For 10 single layers, the ionisation energy, effective electron mass and mean nearest-neighbour distance were computed with revTPSS. The program used was VASP. The table summarises the results.

```
crystal    ionisation energy (eV)  electron mass (mₑ)  mean nearest-neighbour distance (Å)
Pb8Se5S3                     4.43                0.14                                 2.76
GaTe                         5.38                0.27                                 2.55
PbSe                         4.47                0.13                                 2.81
Ge2Bi2Te5                    5.08                0.10                                 3.01
Ge2Bi2S5                     5.88                0.15                                 2.72
Pb8SeS7                      4.42                0.16                                 2.70
Pb2SeS                       4.44                0.15                                 2.74
PbS                          4.43                0.16                                 2.68
W2MoSe2S4                    5.58                0.45                                 2.43
Ge2Bi2Se5                    5.57                0.12                                 2.83
```

Among these crystals, the mean nearest-neighbour distance is largest for Ge2Bi2Te5 and smallest for W2MoSe2S4, with values of 3.01 Å and 2.43 Å respectively. When we compare effective electron mass and mean nearest-neighbour distance, we find that they tend to move in opposite directions: a larger effective electron mass mostly goes with a smaller mean nearest-neighbour distance.